Listed below are 13 crystals that contain zinc, each with its density, band gap and mean nearest-neighbour distance, all calculated with SG4 as implemented in VASP.

```
crystal          structure  density (g/cm³)  band gap (eV)  mean nearest-neighbour distance (Å)
ZnAu                P4/nmm             13.9          0.000                               2.6543
MgZn2O3              P-3m1              5.8          1.795                               2.1176
Mg5ZnTe6             P-31m              5.3          0.000                               2.9045
SrZn2As2             P-3m1              5.6          0.350                               2.6391
ZnS               wurtzite              4.2          2.212                               2.3189
ZrZnAg2Se4           I-42m              5.6          0.925                               2.5033
ZnCu2GeSe4             I-4              5.6          0.000                               2.3866
ZrZnCuAgSe4            I-4              5.6          0.856                               2.4411
ZnTe           zinc blende              5.8          1.301                               2.6254
ZnCdCu4Ge2Te8           C2              6.1          0.000                               2.5650
ZnSnTe2              P-3m1              7.0          0.000                               2.9471
SrZn2N2              P-3m1              6.2          0.530                               2.2199
ZnTe             rock salt              7.1          0.000                               2.8194
```

ZnSnTe2 stands at the upper end of the range, with a mean nearest-neighbour distance of 2.9471 Å, and MgZn2O3 at the lower end, with 2.1176 Å. As a rule, though with some exceptions, the crystals with a larger mean nearest-neighbour distance are those with a smaller band gap. One departure concerns ZnTe (zinc blende) and ZnCu2GeSe4. With a mean nearest-neighbour distance of 2.6254 Å, ZnTe (zinc blende) exceeds ZnCu2GeSe4 (2.3866 Å), while its band gap, at 1.301 eV, is larger than that of ZnCu2GeSe4, at 0.000 eV. Although the mean nearest-neighbour distance of ZnAu (2.6543 Å) is close to that of ZnTe (zinc blende) (2.6254 Å), their band gap differs markedly: 0.000 eV against 1.301 eV.